Crystals that contain rhodium: densities of states near the Fermi level

This brief covers 8 crystals that contain rhodium. The densities of states near the Fermi level in the table come from my PBEsol calculations in FLEUR. The column for mean atomic mass is derived from each formula, not computed.

```
crystal	mean atomic mass (u)	DOS within 0.2 eV of the Fermi level (states/eV per atom)
AlRh (CsCl type)	64.9	0.266
Co4NiRh (P3m1)	66.2	1.248
PtRhIr2 (P4/mmm)	170.6	1.196
YAlRh3 (cubic perovskite)	84.9	0.903
Al2NiRh (P4/mmm)	53.9	0.417
V3Rh (Pm-3n)	63.9	0.811
Rh3Mo (P6_3/mmc)	101.2	0.790
LaIn5Rh (P4/mmm)	116.6	0.346
```

I find no clear link between the mean atomic mass and the density of states near the Fermi level for these crystals. The mean atomic mass hardly differs between AlRh (64.9 u) and V3Rh (63.9 u), while the density of states near the Fermi level does, at 0.266 states/eV per atom against 0.811 states/eV per atom.